**Band gap, mean nearest-neighbour distance and layer spacing for a set of sheets that contain iodine**

In the table below, 8 sheets that contain iodine are listed together with their band gap, mean nearest-neighbour distance and layer spacing, which were calculated with PBE+D3(BJ) using the unnamed plane-wave code.

| crystal | form | band gap (eV) | mean nearest-neighbour distance (Å) | layer spacing (Å) |
|---|---|---|---|---|
| PbI2 | 2 layers | 2.451 | 3.242 | 7.032 |
| CaCdI4 | 4 layers | 2.357 | 3.037 | 6.905 |
| MoPI | 2 layers | 0.000 | 2.553 | 6.219 |
| TiCrI6 | 3 layers | 0.000 | 2.741 | 6.510 |
| Bi2I5Br | 4 layers | 2.127 | 3.022 | 6.889 |
| MgCdI4 | 2 layers | 2.296 | 2.938 | 6.857 |
| CaPb3I8 | 2 layers | 2.750 | 3.177 | 6.966 |
| LaYI2O2 | 2 layers | 3.543 | 2.645 | 9.119 |

The largest layer spacing in the table is found for LaYI2O2 (9.119 Å), the smallest for MoPI (6.219 Å). A larger layer spacing tends to go with a larger band gap in this table. An exception is found in PbI2 and CaPb3I8: PbI2 has the larger layer spacing of the two (7.032 Å against 6.966 Å), yet its band gap is smaller than that of CaPb3I8 (2.451 eV against 2.750 eV).